Calculations with HSE06@PBE in GPAW give the band gaps of the 10 crystals of two elements shown in the table. All structures are those obtained by prior relaxation with PBE+D3(BJ). The column for mean atomic mass reflects the formula alone, not the calculations.

| crystal | structure | band gap (eV) | mean atomic mass (u) |
|---|---|---|---|
| GeC | wurtzite | 3.219 | 42.3 |
| GeP | C2/m | 0.728 | 51.8 |
| PtO2 | P6_3mc | 2.836 | 75.7 |
| GeSe2 | Ibam | 1.397 | 76.9 |
| GaTe | P6_3mc | 0.546 | 98.7 |
| HgO | Pnma | 2.171 | 108.3 |
| PbO | Pbcm | 2.988 | 111.6 |
| AsI3 | R-3 | 2.699 | 113.9 |
| AgI | P6_3mc | 2.402 | 117.4 |
| HgSe | P3_221 | 1.139 | 139.8 |

Here band gap gives no clear indication of mean atomic mass. The band gap averages 2.665 eV among the 3 crystals that contain oxygen and 1.733 eV among the rest.